# Table of ionisation energy and minimum direct gap for films with (100) faces

The table lists the ionisation energy and minimum direct gap of 8 films with (100) faces, calculated with optB88-vdW in SIESTA. A prior relaxation with PBE provided the crystal structures for these calculations.

```
crystal	crystal structure	film	ionisation energy (eV)	minimum direct gap (eV)
SiGeO4(100)	Cmmm	6.1 Å	8.3	2.88
HfGeO4(100)	Cmmm	9.8 Å	7.9	0.38
Si2CN4(100)	Aea2	5.5 Å	6.6	3.57
HfO2(100)	P4_2/nmc	7.2 Å	6.2	3.83
Cd5TeSe4(100)	I-4m2	4.5 Å	5.6	1.79
In2SbAs(100)	P-4m2	6.8 Å	4.7	0.52
BaLaGaO4(100)	I4mm	7.9 Å	4.4	2.05
SrCaH4(100)	Pmn2_1	7.5 Å	4.4	3.50
```

A mean ionisation energy of 6.7 eV holds for the 4 crystals that contain oxygen, and a mean of 5.3 eV for all others. Sorting by ionisation energy gives no clear order in minimum direct gap.